**Films that contain phosphorus compared by band gap and surface energy**

This table covers 15 films that contain phosphorus. It shows band gap and surface energy. Each value is a PBEsol result from VASP.

| crystal | crystal structure | film | band gap (eV) | surface energy (J/m²) |
|---|---|---|---|---|
| LuNi4P2(001) | P4_2/mnm | 3.5 Å | 0.00 | 2.1 |
| AlP(11-20) | NiAs type | 8.9 Å | 0.00 | 1.1 |
| Co2AsP(010) | Pmn2_1 | 10.4 Å | 0.00 | 1.9 |
| AlB2AsP2(010) | Imm2 | 6.9 Å | 0.00 | 1.1 |
| Ca2P(10-11) | R-3m | 14.2 Å | 0.00 | 0.6 |
| AlGa2AsP2(11-20) | P3m1 | 5.9 Å | 0.29 | 0.9 |
| Al3AsP2(100) | Imm2 | 5.9 Å | 0.30 | 1.0 |
| Hg2P3Cl(001) | C2/c | 11.2 Å | 0.34 | 0.6 |
| GaInP2(110) | Pmn2_1 | 7.1 Å | 0.99 | 1.0 |
| AlGa2In2P5(010) | Cm | 7.9 Å | 1.26 | 0.8 |
| ZnIn4P4S(11-20) | R3m | 4.1 Å | 1.67 | 0.5 |
| AlInAsP(100) | Pmn2_1 | 4.1 Å | 1.79 | 0.6 |
| Al4SbAs2P(11-20) | R3m | 4.1 Å | 1.80 | 0.6 |
| Al2AsP(11-20) | P3m1 | 3.9 Å | 2.04 | 0.7 |
| BiPO4(001) | Cmcm | 7.2 Å | 4.03 | 0.4 |

As a rule, a larger band gap goes with a lower surface energy. Some crystals may not follow it. Not every crystal fits. GaInP2(110) has a larger band gap than Ca2P(10-11) (0.99 eV against 0.00 eV), but a higher surface energy (1.0 J/m² against 0.6 J/m²).